## Electron affinity and minimum direct gap of films that contain oxygen

This table holds calculated electron affinity and minimum direct gap for 11 films that contain oxygen. The method is r2SCAN, the program VASP 6.6.1. Before these calculations, all structures had been relaxed with PBE.

| crystal | crystal structure | film | electron affinity (eV) | minimum direct gap (eV) |
|---|---|---|---|---|
| Lu2O3(0001) | P-3m1 | 17.3 Å | 2.35 | 4.591 |
| ZrTiO4(100) | I-4m2 | 7.8 Å | 3.79 | 3.593 |
| Ta2O5(010) | Cmmm | 6.6 Å | 3.59 | 3.356 |
| GeO2(0001) | P3_121 | 11.5 Å | 4.86 | 4.157 |
| Bi2SeO2(101) | I4/mmm | 11.2 Å | 3.10 | 1.873 |
| Zr3S2O4(100) | – | 7 Å, S at the surface | 5.23 | 1.704 |
| YClO(100) | P4/nmm | 9.8 Å | 1.34 | 5.255 |
| LiBiO3(11-20) | R-3c | 10.9 Å | 7.39 | 0.294 |
| TiSiO4(100) | Cmmm | 9.4 Å | 6.88 | 0.971 |
| TaNbO5(010) | Cm | 5.8 Å | 3.70 | 2.890 |
| ZrO2(100) | P4_2/mnm | 9.8 Å | 3.52 | 4.404 |

- The electron affinity mostly falls as the minimum direct gap rises: a larger minimum direct gap tends to mean a smaller electron affinity.
- Compare GeO2(0001) with Bi2SeO2(101): minimum direct gap 4.157 eV against 1.873 eV, electron affinity 4.86 eV against 3.10 eV. The minimum direct gap of GeO2(0001) is larger, and still its electron affinity is larger.
- At 7.39 eV, the electron affinity of LiBiO3(11-20) is the largest in the table. At 1.34 eV, that of YClO(100) is the smallest.